Listed below are the densities of states near the Fermi level of 6 crystals of space group I4/mcm, as calculated in CP2K 2026.2 with LDA. The crystal structures used in these calculations had previously been relaxed with PBEsol. The column for the mean atomic mass is derived from the formula of each crystal rather than from the calculations.

```
crystal  DOS within 0.2 eV of the Fermi level (states/eV per atom)  mean atomic mass (u)
Zr2Cu                                                        1.254                  82.0
Al2Cu                                                        0.334                  39.2
Co2B                                                         1.059                  42.9
Mn2B                                                         0.821                  40.2
Zr2Fe                                                        0.978                  79.4
Zr2Ni                                                        1.027                  80.4
```

The density of states near the Fermi level ranges from 0.334 states/eV per atom for Al2Cu to 1.254 states/eV per atom for Zr2Cu. On the whole, the density of states near the Fermi level is higher where the mean atomic mass is higher.

Compared with Co2B, Zr2Fe has the higher mean atomic mass (79.4 u against 42.9 u) and nevertheless the lower density of states near the Fermi level (0.978 states/eV per atom against 1.059 states/eV per atom), contrary to the tendency. Averaged over the 3 crystals that contain zirconium, the density of states near the Fermi level is 1.086 states/eV per atom. For the others, the mean is 0.738 states/eV per atom.